### Point defects in crystals that contain gallium: maximum atomic spin moment and maximum gap near the Fermi level

In the table below, 11 point defects in crystals that contain gallium are listed together with their maximum atomic spin moment and maximum gap near the Fermi level, which were calculated with mBJ using VASP. Prior to these calculations, all structures were relaxed with r2SCAN.

| crystal | crystal structure | defect | max. spin moment of an atom (μB) | max. gap near the Fermi level (eV) |
|---|---|---|---|---|
| Al2Ga3N5 | I-4m2 | 25% Zn | 0.180 | 3.0 |
| Al5GaN6 | R3 | 4.17% C | 0.340 | 2.8 |
| Ga2B3N5 | Cm | Ga vacancy (site 2 of 2), cell of 29 atoms | 0.589 | 2.0 |
| ScZnGaO4 | R3m | P-doped, cell of 28 atoms | 0.441 | 1.9 |
| Al2GaN3 | Cm | Al vacancy (site 4 of 4), cell of 35 atoms | 0.553 | 1.9 |
| Al2GaInN4 | P-42m | Hg-doped, cell of 32 atoms | 0.163 | 1.5 |
| ZnGa2S4 | I-4 | Sb-doped, cell of 35 atoms | 0.291 | 1.3 |
| LiGaTe2 | I-42d | Ge-doped, cell of 40 atoms | 0.143 | 1.1 |
| Li3AlGa2O6 | C2/m | Ni-doped, cell of 48 atoms | 0.990 | 1.0 |
| AgGaS2 | I-42d | 12.5% Pt | 0.585 | 0.8 |
| GaInAs2 | R3m | As-on-In antisite, cell of 28 atoms | 0.000 | 0.4 |

Of the crystals listed, Ni-doped Li3AlGa2O6 has the largest maximum atomic spin moment, at 0.990 μB, and the As-on-In antisite in GaInAs2 the smallest, at 0.000 μB. The values of the maximum atomic spin moment and of the maximum gap near the Fermi level show no evident relation to each other in this table.